# Computed formation energy, volume per atom and density of crystals that contain molybdenum

PBE+D3(BJ) calculations in VASP gave the formation energy, volume per atom and density listed here for 13 crystals that contain molybdenum. The mean atomic mass came from the formula, not from the calculations.

```
crystal,mean atomic mass (u),formation energy (eV/atom),volume per atom (Å³),density (g/cm³)
TiWMo2S8 (P3m1),56.67,-1.05,17.52,5.373
W3MoS8 (Pm),75.33,-0.78,17.69,7.072
ReMo3Se3S5 (Pm),72.61,-0.73,18.08,6.668
NbMoS4 (P-3m1),52.85,-1.07,17.94,4.893
Mo4Se5S3 (P3m1),72.90,-0.79,18.77,6.448
Re3MoSe4S4 (Pm),91.56,-0.45,18.38,8.271
TaWMo2Te8 (Pm),131.46,-0.24,24.48,8.916
HfWMo2Te8 (Pm),131.25,-0.28,24.84,8.775
WMoTe4 (Pmn2_1),131.70,-0.16,24.47,8.936
MoSeS (C2/m),68.99,-0.84,18.57,6.168
ReMoSe4 (P2_1/m),99.67,-0.42,20.05,8.256
Mo2TeS3 (Imm2),69.28,-0.80,19.16,6.003
MoSnTe2Se2 (P3m1),104.63,-0.20,24.69,7.036
```

Of the crystals listed, HfWMo2Te8 had the largest volume per atom, 24.84 Å³, and TiWMo2S8 the smallest volume per atom, 17.52 Å³. On the whole, a larger volume per atom went with a higher mean atomic mass in this table. Against this tendency, MoSeS had a larger volume per atom than W3MoS8 (18.57 Å³ and 17.69 Å³) but a lower mean atomic mass (68.99 u and 75.33 u). Another exception was found for Mo2TeS3 and Re3MoSe4S4. The volume per atom of Mo2TeS3 was larger (19.16 Å³ against 18.38 Å³ for Re3MoSe4S4), but its mean atomic mass of 69.28 u was lower than the 91.56 u of Re3MoSe4S4. The 8 crystals that contain sulfur had a mean volume per atom of 18.26 Å³, the others one of 23.71 Å³.